The table below holds the outward shift of the neighbours, defect formation energy and maximum shift of a host atom of 8 copper vacancies, obtained from PET-OMAD-S calculations performed in UPET.

<table>
<tr><th>crystal</th><th>crystal structure</th><th>defect</th><th>mean outward shift of neighbours (Å)</th><th>defect formation energy (eV)</th><th>max. shift of a host atom (Å)</th></tr>
<tr><td>AlCuPt2</td><td>P4/mmm</td><td>Cu vacancy, cell of 31 atoms</td><td>-0.027</td><td>1.221</td><td>0.04</td></tr>
<tr><td>Al3Cu2</td><td>C2/m</td><td>Cu vacancy, cell of 34 atoms</td><td>-0.027</td><td>0.860</td><td>0.14</td></tr>
<tr><td>TiAl2Cu</td><td>P4/mmm</td><td>Cu vacancy, cell of 31 atoms</td><td>-0.024</td><td>0.478</td><td>0.06</td></tr>
<tr><td>Al2CuIr</td><td>Pmmm</td><td>Cu vacancy, −3% biaxial strain in the (100) plane, cell of 31 atoms</td><td>-0.030</td><td>0.393</td><td>0.06</td></tr>
<tr><td>AlCu</td><td>P4/mmm</td><td>Cu vacancy, +1.5% biaxial strain in the (001) plane, cell of 31 atoms</td><td>-0.043</td><td>0.377</td><td>0.11</td></tr>
<tr><td>Cu2Sb</td><td>P4/nmm</td><td>Cu vacancy (9-fold site), cell of 23 atoms</td><td>-0.036</td><td>0.162</td><td>0.08</td></tr>
<tr><td>Cu4I3Cl</td><td>P-43m</td><td>Cu vacancy, cell of 31 atoms</td><td>-0.022</td><td>-0.616</td><td>0.18</td></tr>
<tr><td>Cu4IBr3</td><td>P-43m</td><td>Cu vacancy, cell of 31 atoms</td><td>-0.047</td><td>-0.709</td><td>0.18</td></tr>
</table>

In most cases, the maximum shift of a host atom is smaller where the defect formation energy is higher. The trend does not hold for the Cu vacancy in Al3Cu2 and the Cu vacancy in Al2CuIr. Although the defect formation energy of the Cu vacancy in Al3Cu2 is higher (0.860 eV versus 0.393 eV), its maximum shift of a host atom, 0.14 Å, is larger than that of the Cu vacancy in Al2CuIr, 0.06 Å. For the 5 crystals that contain aluminium, the maximum shift of a host atom averages 0.08 Å, compared with 0.15 Å for the rest.

Defect energies are referenced to the pure elements as reservoirs for exchanged atoms, and all defects are neutral.